## Computed gap between filled and empty levels and maximum atomic spin moment for point defects in crystals that contain bromine

Take 9 point defects in crystals that contain bromine. Their gap between filled and empty levels and maximum atomic spin moment, as listed below, were obtained from HSE06 calculations in VASP 6.6.1. One point on the geometry. The structures come from an earlier relaxation with PBE+D3(BJ).

```
crystal     crystal structure                                                                defect  gap between filled and empty levels (eV)  max. spin moment of an atom (μB)
HfBrN                    Pmmn                                          Br vacancy, cell of 23 atoms                                     0.788                             0.166
Sb4S4I3Br                  Pm                                            As-doped, cell of 24 atoms                                     0.260                             0.185
CdBr2                    R-3m                                     Br interstitial, cell of 37 atoms                                     1.587                             0.412
MgBr2               CdI2 type  Te-doped, −0.5% biaxial strain in the (0001) plane, cell of 27 atoms                                     0.000                             0.444
Ca2H2BrCl                P4mm                                            Se-doped, cell of 24 atoms                                     1.009                             0.457
Al2Se2BrCl               Pmm2   Te-doped, −1.2% biaxial strain in the (001) plane, cell of 24 atoms                                     0.000                             0.480
BeBr2                    Ibam                                            Se-doped, cell of 30 atoms                                     2.288                             0.528
Ti2BrN2Cl                 R3m                            Ti vacancy (site 2 of 2), cell of 23 atoms                                     0.342                             0.537
Hf2BrN2Cl                 R3m                            Hf vacancy (site 2 of 2), cell of 23 atoms                                     1.015                             0.545
```

Sorting by gap between filled and empty levels does not sort the maximum atomic spin moment. The two look unrelated in this set of crystals.